Below you will find 13 crystals of space group R3m. Their densities were calculated with PBE, and the unnamed code was the program used. Unlike the other columns, the mean atomic mass comes from the formula alone, not from the calculations.

\begin{tabular}{lrr}
\hline
crystal & density (g/cm³) & mean atomic mass (u) \\
\hline
Bi2Te3 & 7.8 & 160.15 \\
In2B & 6.6 & 80.15 \\
TaSi2 & 6.7 & 79.04 \\
Na3YbGeSe & 4.2 & 65.60 \\
TeS2 & 3.9 & 63.91 \\
SrO & 4.9 & 51.81 \\
Al3Si2I & 3.3 & 44.00 \\
WH3Cl4 & 2.9 & 41.08 \\
KSi2 & 2.0 & 31.76 \\
CaO & 3.3 & 28.04 \\
KC & 1.0 & 25.55 \\
LiCl & 1.7 & 21.20 \\
MgO & 2.7 & 20.15 \\
\hline
\end{tabular}

A quick scan shows that the density ranges from 1.0 g/cm³ for KC up to 7.8 g/cm³ for Bi2Te3. As a general pattern, the density tends to be higher where the mean atomic mass is higher. Some crystals may not follow it. Not every pair follows it. Compare KC and MgO: the mean atomic mass of KC is 25.55 u, that of MgO is 20.15 u, but for the density we find 1.0 g/cm³ for KC and 2.7 g/cm³ for MgO, so the density of KC is lower. The atoms of KC are heavier, yet KC is the less dense of the two. The reason is that they take up more room: 40.7 Å³ per atom against 12.3 Å³ for MgO. Density is mean atomic mass divided by volume per atom, so the extra volume more than makes up for the extra mass. Consider the series MgO 2.7 g/cm³, CaO 3.3 g/cm³, SrO 4.9 g/cm³. From one crystal to the next, a single element is replaced by the one below it in the same group, and each time the density increases.